# Table of minimum direct gap, surface energy and electron affinity for films that contain sodium

Listed below are 10 films that contain sodium with their minimum direct gap, surface energy and electron affinity, all calculated in VASP with PBE.

| crystal | crystal structure | film | minimum direct gap (eV) | surface energy (J/m²) | electron affinity (eV) |
|---|---|---|---|---|---|
| Na2SO4(001) | Fddd | 15.6 Å | 4.73 | 0.30 | 2.262 |
| Na5Br4Cl(100) | I4/mmm | 4.2 Å | 3.90 | 0.22 | 2.298 |
| Na3Sb(0001) | P6_3/mmc | 9.5 Å | 0.56 | 0.26 | 2.302 |
| Na3ICl2(10-10) | P-3m1 | 11.0 Å | 3.13 | 0.35 | 2.598 |
| NaSb(001) | P2_1/c | 16.7 Å | 0.77 | 0.18 | 2.776 |
| NaAuTe(11-20) | P6_3/mmc | 4.7 Å | 0.52 | 0.21 | 3.039 |
| NaLiAl2S4(11-20) | P3m1 | 7.7 Å | 2.44 | 0.07 | 3.397 |
| NaS2(110) | I-42d | 10.3 Å | 1.84 | 0.23 | 3.594 |
| Na2BiSbO4(100) | C2 | 8.8 Å | 1.81 | 0.40 | 3.759 |
| Na3PSe4(001) | P-42_1c | 11.2 Å | 1.53 | 0.23 | 3.931 |

No clear link between the minimum direct gap and the surface energy appears in these data.